### Table of calculated ionisation energy, electron affinity and minimum direct gap for films that contain nitrogen

Calculations with HSEsol in VASP 6.6.1 were carried out for 13 films that contain nitrogen. The table gives the resulting ionisation energy, electron affinity and minimum direct gap. Prior to these calculations, all structures were relaxed with PBE.

```
crystal           crystal structure                    film  ionisation energy (eV)  electron affinity (eV)  minimum direct gap (eV)
ScAlN2(110)                  P4/mmm                   8.7 Å                   4.378                   1.891                    2.487
YScInN3(010)                      –   7 Å, Y at the surface                   4.553                   2.309                    2.450
HfNF(100)                    Pmn2_1                   6.6 Å                   5.639                   2.408                    3.231
Sc2AlN3(10-10)                P-3m1                  13.4 Å                   4.547                   2.743                    1.842
Sc2AlInN4(11-20)               P3m1                   5.2 Å                   5.111                   2.953                    2.191
Sc2GaN3(10-10)                P-3m1                  10.9 Å                   4.991                   3.040                    2.181
ScN(001)                          –  9 Å, Sc at the surface                   4.115                   3.109                    1.006
ScInN2(11-20)                  R-3m                   6.6 Å                   5.021                   3.768                    1.254
Al2InP2N(11-20)                P3m1                   5.6 Å                   5.719                   4.321                    1.481
B2PN(11-20)                     R3m                   7.3 Å                   5.535                   4.475                    1.771
Sn3N4(0001)                  P6_3/m                   3.5 Å                   6.899                   4.771                    2.291
InN(11-20)                 wurtzite                   7.1 Å                   6.041                   4.819                    1.314
Ge6P2N4O3(110)                    –   9 Å, P at the surface                   6.115                   4.907                    1.231
```

In general, the ionisation energy is higher where the electron affinity is larger, with some exceptions. Not every pair follows the trend, however. ScN(001) has a larger electron affinity than HfNF(100), with 3.109 eV compared with 2.408 eV, but its ionisation energy of 4.115 eV is lower than the 5.639 eV of HfNF(100).